### Crystals of space group P422: lattice parameter a, elastic constant C13, elastic constant C11 and minimum optical phonon frequency

For 14 crystals of space group P422, the lattice parameter a, elastic constant C13, elastic constant C11 and minimum optical phonon frequency below were calculated with PET-OMat-S using UPET 0.3.1.

```json
[
  {"crystal": "TaNbS8", "a (Å)": 5.5127, "C13 (GPa)": 17.65, "C11 (GPa)": 152, "min. optical phonon at Γ (cm⁻¹)": 118},
  {"crystal": "TaVS8", "a (Å)": 5.4423, "C13 (GPa)": 10.80, "C11 (GPa)": 163, "min. optical phonon at Γ (cm⁻¹)": 138},
  {"crystal": "TaWSe8", "a (Å)": 6.0556, "C13 (GPa)": 19.77, "C11 (GPa)": 44, "min. optical phonon at Γ (cm⁻¹)": 26},
  {"crystal": "HfTi2RuO8", "a (Å)": 4.9678, "C13 (GPa)": 136.26, "C11 (GPa)": 360, "min. optical phonon at Γ (cm⁻¹)": 120},
  {"crystal": "TaNbSe8", "a (Å)": 6.0195, "C13 (GPa)": 17.20, "C11 (GPa)": 102, "min. optical phonon at Γ (cm⁻¹)": 98},
  {"crystal": "ZrWS8", "a (Å)": 5.5300, "C13 (GPa)": 14.29, "C11 (GPa)": 159, "min. optical phonon at Γ (cm⁻¹)": 127},
  {"crystal": "In8Co2AgAu", "a (Å)": 6.6857, "C13 (GPa)": 47.37, "C11 (GPa)": 92, "min. optical phonon at Γ (cm⁻¹)": 35},
  {"crystal": "TaSnS8", "a (Å)": 5.5447, "C13 (GPa)": 13.41, "C11 (GPa)": 86, "min. optical phonon at Γ (cm⁻¹)": 46},
  {"crystal": "TaSbS8", "a (Å)": 5.5754, "C13 (GPa)": 8.52, "C11 (GPa)": 108, "min. optical phonon at Γ (cm⁻¹)": 42},
  {"crystal": "HfTi2NbO8", "a (Å)": 5.0754, "C13 (GPa)": 137.26, "C11 (GPa)": 367, "min. optical phonon at Γ (cm⁻¹)": 99},
  {"crystal": "TaWS8", "a (Å)": 5.5105, "C13 (GPa)": 17.49, "C11 (GPa)": 130, "min. optical phonon at Γ (cm⁻¹)": -129},
  {"crystal": "Nb8AlNi2Si", "a (Å)": 6.2838, "C13 (GPa)": 128.98, "C11 (GPa)": 262, "min. optical phonon at Γ (cm⁻¹)": 105},
  {"crystal": "TaNbTe8", "a (Å)": 6.7172, "C13 (GPa)": 9.74, "C11 (GPa)": 39, "min. optical phonon at Γ (cm⁻¹)": 60},
  {"crystal": "ZrHfGe2O8", "a (Å)": 5.1607, "C13 (GPa)": 134.31, "C11 (GPa)": 322, "min. optical phonon at Γ (cm⁻¹)": 130}
]
```

Lattice parameter a and elastic constant C11 tend to run opposite ways: a larger lattice parameter a mostly means a lower elastic constant C11. Against this, Nb8AlNi2Si has a larger lattice parameter a than TaSnS8 (6.2838 Å against 5.5447 Å) but a higher elastic constant C11 (262 GPa against 86 GPa). The 3 crystals that contain hafnium have a mean elastic constant C11 of 350 GPa, the others one of 122 GPa. The highest elastic constant C11 belongs to HfTi2NbO8 (367 GPa), the lowest elastic constant C11 to TaNbTe8 (39 GPa). The elastic constant C11 drops steadily as one element is replaced by the next heavier member of its group (TaNbS8 152 GPa, TaNbSe8 102 GPa, TaNbTe8 39 GPa).

In the phonon frequency table, a negative value stands for an imaginary frequency, which indicates that the structure is unstable in this form.